## Calculated minimum direct gaps for crystals of space group Pa-3 that contain oxygen

The table lists the minimum direct gaps of 7 crystals of space group Pa-3 that contain oxygen, calculated with LDA in SIESTA. The crystal structures were relaxed beforehand with r2SCAN, a different method from the one used for these values. Mean atomic masses come straight from the formula, not from the calculations.

| crystal | minimum direct gap (eV) | mean atomic mass (u) |
|---|---|---|
| SiO2 | 4.434 | 20 |
| MgO2 | 3.798 | 19 |
| ZnO2 | 2.346 | 32 |
| BaO2 | 2.327 | 56 |
| CdO2 | 1.231 | 48 |
| GeO2 | 1.044 | 35 |
| SnO2 | 0.731 | 50 |

On the whole, the minimum direct gap is smaller where the mean atomic mass is higher. Compare BaO2 with GeO2. The mean atomic mass of BaO2 is higher (56 u against 35 u), while its minimum direct gap is larger (2.327 eV against 1.044 eV). At the top of the range of minimum direct gap is SiO2 with 4.434 eV. At the bottom is SnO2 with 0.731 eV. For SiO2 4.434 eV, GeO2 1.044 eV, SnO2 0.731 eV, where a single element moves down its group, the minimum direct gap falls every time.